The table below lists the change in volume per atom and distance to the site's neighbours of 11 point defects in crystals that contain silicon, all calculated at the r2SCAN level with the unnamed code.

| crystal | crystal structure | defect | change in volume (%) | mean distance to neighbours (Å) |
|---|---|---|---|---|
| Si3N4 | P6_3/m | Be-doped, cell of 42 atoms | 0.0 | 1.7375 |
| SiO2 | I-42d | Ga-doped, cell of 48 atoms | 1.8 | 1.8130 |
| TiSiC2 | Cm | 20% Sb | 4.3 | 2.1034 |
| SiC | P6_3mc | 12.5% P | 7.1 | 2.2038 |
| SiGe7 | P3m1 | P-doped, cell of 72 atoms | 0.0 | 2.4041 |
| Si9Sn5 | R3m | Ga-doped, cell of 42 atoms | 0.2 | 2.5266 |
| CoSi | P2_13 | 3.12% Al | 1.1 | 2.5507 |
| Si | Cmcm | Sb-doped, cell of 36 atoms | 1.4 | 2.5757 |
| CaSi2 | R-3m | 6.25% Sb, −1.2% biaxial strain in the (0001) plane | 1.1 | 2.5823 |
| WSiGe | I4mm | 11.1% In | 2.4 | 2.7479 |
| Ir4SiGe3 | R3 | Al-doped, cell of 32 atoms | 0.2 | 2.8005 |

One looks in vain here for a systematic link between the distance to the site's neighbours and the change in volume per atom.